The calculations cover 7 crystals of space group Im-3 that contain oxygen. They were run with PBE in VASP. The table collects the resulting net spin moment per atom and volume per atom.

```
crystal,net moment per atom (μB),volume per atom (Å³)
CaTi4Cu3O12,0.150,10.381
CaV4Mn3O12,0.950,10.266
MgV4Mn3O12,0.949,10.135
SrCu3Ru4O12,0.171,10.557
CaCu3Ru4O12,0.185,10.425
CaMn4Cu3O12,0.451,9.532
BaCu3Ru4O12,0.144,10.736
```

- Look at the net spin moment per atom and the volume per atom side by side. Where the net spin moment per atom is larger, the volume per atom is mostly smaller.
- CaV4Mn3O12 and CaMn4Cu3O12 do not fit the tendency. CaV4Mn3O12 has a larger net spin moment per atom (0.950 μB, against 0.451 μB for CaMn4Cu3O12). Its volume per atom is larger all the same (10.266 Å³, against 9.532 Å³).
- Consider the 3 crystals that contain manganese. Their volume per atom averages 9.978 Å³. For all other crystals, the average is 10.525 Å³.